**Films that contain zinc compared by electron affinity and band gap**

The electron affinity and band gap of 15 films that contain zinc were calculated with VASP at the r2SCAN level and are collected in the table.

| crystal | crystal structure | film | electron affinity (eV) | band gap (eV) |
|---|---|---|---|---|
| ZnCdO2(11-20) | R3m | 6.9 Å | 4.644 | 1.17 |
| ZnSnAs2(110) | I-42d | 4.1 Å | 4.202 | 1.14 |
| ZnSb(001) | Pbca | 8.1 Å | 4.029 | 0.78 |
| MgZnSe2(10-10) | R-3m | 5.5 Å | 3.934 | 1.29 |
| Zn2CdS3(100) | Cmc2_1 | 17.8 Å | 3.909 | 2.56 |
| ZnSe(10-10) | P6_3mc | 10.4 Å | 3.889 | 1.93 |
| ZnBeHgTe3(010) | Cm | 6.4 Å | 3.625 | 1.81 |
| ZnO(100) | P4_2/mnm | 5.5 Å | 3.603 | 1.83 |
| ZnCd2Te3(100) | Imm2 | 8.9 Å | 3.561 | 1.97 |
| Mg2Zn2CdTe5(010) | Imm2 | 4.4 Å | 3.252 | 2.54 |
| MgZn4S5(100) | Imm2 | 7.6 Å | 3.188 | 3.21 |
| MgZnO2(11-20) | R3m | 4.8 Å | 3.174 | 2.44 |
| Mg2Zn2SeS3(11-20) | P3m1 | 7.9 Å | 3.058 | 3.17 |
| MgZnTe2(11-20) | P3m1 | 4.4 Å | 2.728 | 3.36 |
| Na4ZnCdS4(001) | I222 | 5.4 Å | 2.253 | 2.82 |

Of these crystals, ZnCdO2(11-20) has the largest electron affinity, at 4.644 eV, whilst Na4ZnCdS4(001) has the smallest electron affinity, at 2.253 eV. On the whole, the electron affinity is smaller where the band gap is larger. Compare Zn2CdS3(100) and ZnO(100): 2.56 eV against 1.83 eV for the band gap, but 3.909 eV against 3.603 eV for the electron affinity, so the electron affinity of Zn2CdS3(100) is larger despite its larger band gap. The mean electron affinity is 3.102 eV for the 4 crystals that contain sulfur and 3.695 eV for the others.